The values in the following table are the maximum atomic spin moments of 7 crystals that contain magnesium. I obtained them from LDA calculations carried out in SIESTA. Before these calculations I relaxed the crystal structures with a different method, PBEsol. Unlike the other columns, the mean atomic mass comes from the formula and not from any calculation.

```
crystal      structure  mean atomic mass (u)  max. spin moment of an atom (μB)
MgMn6Sn6        P6/mmm                    82                             2.193
MgRu2      cubic Laves                    75                             0.003
MgMn6Ga6        P6/mmm                    59                             1.099
Mg2Co           P6_222                    36                             0.974
MgCoGeO4          Imma                    31                             2.482
Mg3CoO4             Pm                    24                             2.344
LiMg6MnO8       P4/mmm                    21                             3.565
```

Where one crystal has a higher mean atomic mass than another, its maximum atomic spin moment is usually smaller. The tendency does not hold for MgMn6Sn6 and Mg2Co: with 82 u the mean atomic mass of MgMn6Sn6 is higher than the 36 u of Mg2Co, while the maximum atomic spin moment of MgMn6Sn6, 2.193 μB, is larger than that of Mg2Co, 0.974 μB. I compared the 3 crystals that contain oxygen with the remainder. Their mean maximum atomic spin moment is 2.797 μB, that of the others 1.067 μB.